# Computed change in volume per atom, gap between filled and empty levels and distance to the site's neighbours for gallium-doped crystals

What follows is a set of 12 gallium-doped crystals, with the change in volume per atom, gap between filled and empty levels and distance to the site's neighbours of each worked out by calculation with HSE06 in the unnamed plane-wave code.

| crystal | crystal structure | defect | change in volume (%) | gap between filled and empty levels (eV) | mean distance to neighbours (Å) |
|---|---|---|---|---|---|
| Mg3BN3 | P6_3/mmc | Ga-doped, cell of 56 atoms | 1.54 | 2.349 | 1.729 |
| YAl3B4O12 | R32 | Ga-doped, cell of 40 atoms | 2.60 | 6.772 | 1.760 |
| Mg2SiO4 | P-3m1 | Ga-doped, cell of 42 atoms | 1.24 | 0.828 | 1.841 |
| MgAl2O4 | Cmcm | Ga-doped, cell of 70 atoms | 0.68 | 6.932 | 1.978 |
| Zn3N2 | Ia-3 | Ga-doped, cell of 40 atoms | 0.83 | 0.000 | 1.997 |
| InBiO3 | R3c | Ga-doped, cell of 40 atoms | -1.72 | 4.311 | 2.058 |
| Al3InBAs5 | R3m | Ga-doped, cell of 40 atoms | -1.18 | 0.501 | 2.419 |
| InAg2BSe4 | I-4 | Ga-doped, cell of 32 atoms | -1.62 | 1.606 | 2.449 |
| BaSi2 | P4_332 | Ga-doped, cell of 24 atoms | 0.75 | 0.000 | 2.507 |
| MgSe | wurtzite | Ga-doped, cell of 48 atoms | 0.36 | 0.507 | 2.629 |
| CuAgHgGeTe4 | I-4 | Ga-doped, cell of 32 atoms | -0.12 | 0.000 | 2.633 |
| Zn4BeTe2Se3 | Imm2 | Ga-doped, cell of 30 atoms | 1.33 | 0.000 | 2.658 |

- A similar distance to the site's neighbours need not mean a similar gap between filled and empty levels. Ga-doped MgAl2O4 and Ga-doped Zn3N2 are all but level on distance to the site's neighbours, at 1.978 Å and 1.997 Å, but their gap between filled and empty levels comes to 6.932 eV and 0.000 eV respectively.
- As a loose trend, the gap between filled and empty levels is smaller in those crystals whose distance to the site's neighbours is larger.
- The comparison of Ga-doped MgSe with Ga-doped Zn3N2 goes against the trend. With 2.629 Å to 1.997 Å, Ga-doped MgSe has the larger distance to the site's neighbours, but with 0.507 eV to 0.000 eV, its gap between filled and empty levels is the larger of the two.
- Among the 4 crystals that contain oxygen, the mean gap between filled and empty levels comes to 4.711 eV, whereas the other crystals average 0.620 eV.